## Computed Debye temperature, mean nearest-neighbour distance and longitudinal speed of sound of crystals that contain nickel

The table lists 11 crystals that contain nickel. For each, it gives the Debye temperature, mean nearest-neighbour distance and longitudinal speed of sound. The values were calculated with r2SCAN in VASP 6.6.1.

| crystal | structure | elastic Debye temperature (K) | mean nearest-neighbour distance (Å) | longitudinal speed of sound (km/s) |
|---|---|---|---|---|
| VNi2 | Immm | 491.96 | 2.496 | 6.495 |
| AlNi | C2/m | 540.38 | 2.439 | 6.833 |
| NiTe2 | Pa-3 | 256.87 | 2.638 | 4.056 |
| HfNiSn | half-Heusler | 356.34 | 2.628 | 4.906 |
| K2NiAs2 | Cmcm | 218.48 | 2.728 | 3.454 |
| NiRuSi | half-Heusler | 128.09 | 2.369 | 5.322 |
| K2NiCl4 | P4/mmm | 222.76 | 2.484 | 3.545 |
| TiAlNi2 | Heusler | 488.21 | 2.532 | 6.615 |
| ScNiBi | half-Heusler | 322.15 | 2.692 | 4.559 |
| NiAg3 | Cu3Au type | 237.50 | 2.800 | 4.031 |
| GdNiBi | half-Heusler | 259.60 | 2.813 | 3.833 |

A higher Debye temperature generally went with a higher longitudinal speed of sound. This was a tendency, not a strict rule. Compare GdNiBi with NiRuSi. The Debye temperature of GdNiBi was 259.60 K, that of NiRuSi was 128.09 K. The longitudinal speed of sound came to 3.833 km/s and 5.322 km/s. So the longitudinal speed of sound of GdNiBi was lower, against the tendency.